**Table of volume per atom, density and formation energy for crystals that contain aluminium**

For 11 crystals that contain aluminium I calculated the volume per atom, density and formation energy with MACE-MPA-0, using MACE, and collected the results below. The mean atomic mass column isn't a calculated result. It follows directly from the formula.

\begin{tabular}{lrrrr}
\hline
crystal & volume per atom (Å³) & mean atomic mass (u) & density (g/cm³) & formation energy (eV/atom) \\
\hline
AlB4N5 (R3m) & 6.8 & 14 & 3.4 & -1.0307 \\
InAlN2 (Pmmn) & 10.8 & 42 & 6.5 & -0.3801 \\
GaAl3N4 (Pmc2\_1) & 10.9 & 26 & 3.9 & -1.2277 \\
YAl2N3 (Cmcm) & 11.1 & 31 & 4.6 & -1.0894 \\
Y2Sc4AlInN8 (P-1) & 12.2 & 38 & 5.2 & -1.4336 \\
CaAlInO4 (R3m) & 13.0 & 35 & 4.5 & -2.5334 \\
La2YAlO6 (C2/m) & 13.3 & 49 & 6.1 & -3.4713 \\
TiAl2W3C2 (P-6m2) & 13.4 & 85 & 10.5 & -0.2453 \\
AlGa2BP4 (Pm) & 18.6 & 38 & 3.4 & -0.2841 \\
Al5BP6 (P3m1) & 19.4 & 28 & 2.4 & -0.4358 \\
AlIn2Sb2As (I-4m2) & 31.8 & 96 & 5.0 & -0.1669 \\
\hline
\end{tabular}

- The highest density belongs to TiAl2W3C2 (10.5 g/cm³), the lowest to Al5BP6 (2.4 g/cm³).
- There is a rough trend. A higher mean atomic mass usually comes with a higher density.
- This does not hold for AlIn2Sb2As and InAlN2, though: the mean atomic mass of AlIn2Sb2As is higher (96 u compared with 42 u), yet its density is lower than that of InAlN2 (5.0 g/cm³ compared with 6.5 g/cm³).
- The atoms of AlIn2Sb2As take up more room than those of InAlN2 (31.8 Å³ against 10.8 Å³ per atom). That alone makes AlIn2Sb2As the less dense crystal, even though its atoms are heavier, because density is mean atomic mass over volume per atom.
- 3 of the crystals contain boron. Their density averages 3.1 g/cm³, while the others come to 5.8 g/cm³.